The numbers in this table are calculated, not measured: surface energy, electron affinity and minimum direct gap for 16 films that contain selenium, from PBE runs in GPAW.

| crystal | crystal structure | film | surface energy (J/m²) | electron affinity (eV) | minimum direct gap (eV) |
|---|---|---|---|---|---|
| BaSe(001) | rock salt | 10.0 Å | 0.287 | 2.256 | 2.0 |
| ZrCdSeC(11-20) | P3m1 | 4.0 Å | 0.541 | 2.985 | 1.2 |
| Li3PSe2S2(110) | Fmm2 | 5.8 Å | 0.264 | 3.179 | 2.3 |
| Pb6SeS5(010) | C2/m | 12.8 Å | 0.271 | 3.481 | 1.1 |
| ZnBeSe2(11-20) | P3m1 | 5.8 Å | 0.302 | 3.594 | 2.7 |
| SnSe(001) | rock salt | 12.1 Å | 0.100 | 3.652 | 0.5 |
| PbSe(001) | rock salt | 9.3 Å | 0.221 | 3.749 | 0.8 |
| SnPb4Te4Se(100) | Imm2 | 9.1 Å | 0.176 | 3.855 | 0.7 |
| MgCd3Te2Se2(11-20) | P3m1 | 11.3 Å | 0.198 | 4.049 | 1.4 |
| Ge2Sn2Te3Se(010) | Cm | 6.5 Å | 0.294 | 4.158 | 0.8 |
| BiSeCl(010) | Pnma | 6.2 Å | 0.340 | 4.270 | 1.5 |
| Hg5Te3Se2(100) | Imm2 | 6.9 Å | 0.143 | 4.396 | 0.7 |
| GeSe2(110) | I-42d | 6.4 Å | 0.378 | 4.415 | 1.5 |
| In2Se3(110) | Imm2 | 11.6 Å | 0.280 | 4.752 | 1.3 |
| ZrSnSe4(110) | Imma | 5.4 Å | 0.221 | 4.916 | 0.8 |
| HgSe(110) | zinc blende | 11.1 Å | 0.155 | 4.973 | 0.4 |

- The minimum direct gap of ZnBeSe2(11-20) is largest in the table at 2.7 eV, while that of HgSe(110) is smallest at 0.4 eV.
- Roughly speaking, surface energy follows minimum direct gap: a larger minimum direct gap mostly goes with a higher surface energy.
- Li3PSe2S2(110) and ZrCdSeC(11-20) don't fit this. The minimum direct gap of Li3PSe2S2(110) is larger (2.3 eV vs. 1.2 eV), but its surface energy of 0.264 J/m² is lower than the 0.541 J/m² of ZrCdSeC(11-20).
- MgCd3Te2Se2(11-20) and Ge2Sn2Te3Se(010) are another exception: MgCd3Te2Se2(11-20) has the larger minimum direct gap (1.4 eV against 0.8 eV), yet its surface energy is lower than that of Ge2Sn2Te3Se(010) (0.198 J/m² against 0.294 J/m²).
- Splitting the table: the 4 crystals that contain tin average 0.7 eV in minimum direct gap, the rest 1.4 eV.